Using GPAW with PBEsol, the density, formation energy and volume per atom were calculated for 8 crystals of space group Cm, and the results are gathered in the table.

| crystal | density (g/cm³) | formation energy (eV/atom) | volume per atom (Å³) |
|---|---|---|---|
| Hg4TeSe2S | 8.1 | -0.127 | 28.627 |
| GaInSbAs | 5.6 | -0.147 | 28.347 |
| Si3Ge5Sn2 | 4.7 | 0.058 | 24.005 |
| Ga3B3Sb4As2 | 5.8 | 0.159 | 21.039 |
| Pt4TeSe7 | 9.9 | -0.400 | 20.390 |
| Zr4Si5Ge3 | 5.9 | -0.732 | 16.836 |
| Si4Ge2Pb3C5 | 6.7 | 0.508 | 16.601 |
| ZrTi3Si8 | 4.4 | -0.668 | 14.612 |

We find no consistent pattern linking the formation energy to the volume per atom in this table. The formation energy spans from -0.732 eV/atom for Zr4Si5Ge3 up to 0.508 eV/atom for Si4Ge2Pb3C5.